The following table contains calculated values: the density and lattice parameter c of 9 crystals of space group P31m that contain phosphorus, obtained with LDA in CP2K.

\begin{tabular}{lrr}
\hline
crystal & density (g/cm³) & c (Å) \\
\hline
Al6AsP2N3 & 3.170 & 5.7658 \\
Al3Ga2InP6 & 3.494 & 6.3635 \\
Al6As2PN3 & 3.505 & 5.8136 \\
Al6As3PN2 & 3.616 & 5.9832 \\
AlGa5P6 & 3.932 & 6.2867 \\
Al2Ga3InP3N3 & 4.569 & 5.8463 \\
Al3Ga3Sb2As3P & 4.635 & 6.6599 \\
Ge2SnPb3P6 & 5.483 & 8.6007 \\
GeSn2Pb3P6 & 5.521 & 8.6466 \\
\hline
\end{tabular}

The density ranges from 3.170 g/cm³ for Al6AsP2N3 to 5.521 g/cm³ for GeSn2Pb3P6. On the whole, the crystals with the higher density are also those with the larger lattice parameter c.

Al2Ga3InP3N3 and Al3Ga2InP6 form an exception: with density values of 4.569 g/cm³ and 3.494 g/cm³, the lattice parameter c of Al2Ga3InP3N3 (5.8463 Å) is smaller than that of Al3Ga2InP6 (6.3635 Å). The 4 crystals that contain nitrogen have a mean density of 3.715 g/cm³, while the others have one of 4.613 g/cm³.